## Change in volume per atom, distance to the site's neighbours and maximum atomic spin moment across manganese-doped crystals

Let's start with the table. It has 8 manganese-doped crystals, and the change in volume per atom, distance to the site's neighbours and maximum atomic spin moment for each come from calculations with r2SCAN in VASP.

```
crystal,crystal structure,defect,change in volume (%),mean distance to neighbours (Å),max. spin moment of an atom (μB)
TaV2,cubic Laves,"Mn-doped, cell of 24 atoms",-0.8,2.971,3.3
Ta2NbRu3,P4/mmm,"Mn-doped, cell of 24 atoms",-1.8,2.917,4.0
LiGa2AgTe4,I-4,"Mn-doped, cell of 32 atoms",0.4,2.720,4.2
V2AlO4,Imma,"Mn-doped, cell of 28 atoms",0.7,2.116,4.4
TiTa2MoC2,P3m1,"Mn-doped, cell of 24 atoms",-0.8,2.115,3.1
MgZnO2,Cm,"Mn-doped, cell of 36 atoms",0.7,2.041,4.4
SiC,P6_3mc,"Mn-doped, cell of 32 atoms",0.9,1.965,3.1
AlCuO2,R-3m,"Mn-doped, cell of 28 atoms",0.8,1.908,3.9
```

Knowing the maximum atomic spin moment of a crystal in this table doesn't really tell you much about its distance to the site's neighbours. The 3 crystals that contain oxygen have a mean maximum atomic spin moment of 4.2 μB, and the rest have one of 3.5 μB.